Results for point defects in crystals that contain zinc: substitution energy and change in volume per atom

We calculate substitution energy and change in volume per atom for 9 point defects in crystals that contain zinc with r2SCAN, running the unnamed code, and list the results below.

| crystal | crystal structure | defect | substitution energy (eV) | change in volume (%) |
|---|---|---|---|---|
| Cu2ZnSnS4 | I-4 | Re-doped, cell of 32 atoms | 3.31 | 2.542 |
| Zn2CdHgSe2S2 | Pm | Li-doped, cell of 32 atoms | -1.32 | -2.107 |
| ZnGa2O4 | spinel | Al-doped, cell of 28 atoms | -1.13 | 0.655 |
| ZnS | wurtzite | Hf-doped, cell of 36 atoms | 1.70 | 2.061 |
| ScZnAlO4 | R3m | Li-doped, −3% biaxial strain in the (0001) plane, cell of 28 atoms | 0.94 | -0.470 |
| MgZnSe2 | R3m | Ag-doped, cell of 28 atoms | 2.30 | 1.122 |
| Mg2ZnAg | Heusler | Cu-doped, cell of 32 atoms | 0.31 | -1.103 |
| Zn3Al2Pt3 | Pm | Si-doped, cell of 32 atoms | 1.13 | -0.002 |
| KZn2BBr2O3 | R32 | Cd-doped, cell of 63 atoms | 0.79 | 1.068 |

We see a general tendency for a higher substitution energy to go with a larger change in volume per atom. Not every pair follows the pattern. For Li-doped ScZnAlO4 and Al-doped ZnGa2O4, the substitution energies are 0.94 eV and -1.13 eV, so Li-doped ScZnAlO4 has the higher substitution energy, yet the changes in volume per atom are -0.470 % and 0.655 %, and the change in volume per atom of Li-doped ScZnAlO4 is the smaller one.

The comparison of Si-doped Zn3Al2Pt3 with Cd-doped KZn2BBr2O3 yields a further exception. Here Si-doped Zn3Al2Pt3 shows the higher substitution energy, 1.13 eV against 0.79 eV for Cd-doped KZn2BBr2O3, and still its change in volume per atom is smaller, namely -0.002 % rather than 1.068 %. The change in volume per atom is largest for Re-doped Cu2ZnSnS4 (2.542 %) and smallest for Li-doped Zn2CdHgSe2S2 (-2.107 %).